Here you will find 9 crystals of space group I-42d that contain carbon, each with its elastic constant C13, elastic constant C44 and lattice parameter a as calculated in MACE at the MACE-MPA-0 level.

| crystal | C13 (GPa) | C44 (GPa) | a (Å) |
|---|---|---|---|
| Al2TeC | 69.29 | 63.8 | 5.488 |
| Si2SnC | 79.91 | 28.1 | 5.332 |
| Al2CS | 95.56 | 81.0 | 5.007 |
| Si2GeC | 97.31 | 55.3 | 5.020 |
| Al2CO | 111.93 | 107.4 | 4.439 |
| B2TeC | 131.28 | 140.1 | 4.715 |
| B2SeC | 148.23 | 169.9 | 4.399 |
| B2CS | 151.93 | 162.6 | 4.219 |
| WSiC2 | 160.25 | 75.3 | 4.643 |

Looking at the lattice parameter a, B2CS is at the low end of the table with 4.219 Å and Al2TeC at the high end with 5.488 Å. In general, where the elastic constant C13 is higher, the lattice parameter a is smaller, with some exceptions.

WSiC2 and B2SeC go against this: WSiC2 has an elastic constant C13 of 160.25 GPa and B2SeC one of 148.23 GPa, but the lattice parameter a is 4.643 Å for WSiC2 and 4.399 Å for B2SeC, so that of WSiC2 is larger. Averaged over the 3 crystals that contain boron, the lattice parameter a is 4.444 Å. For the rest it is 4.988 Å.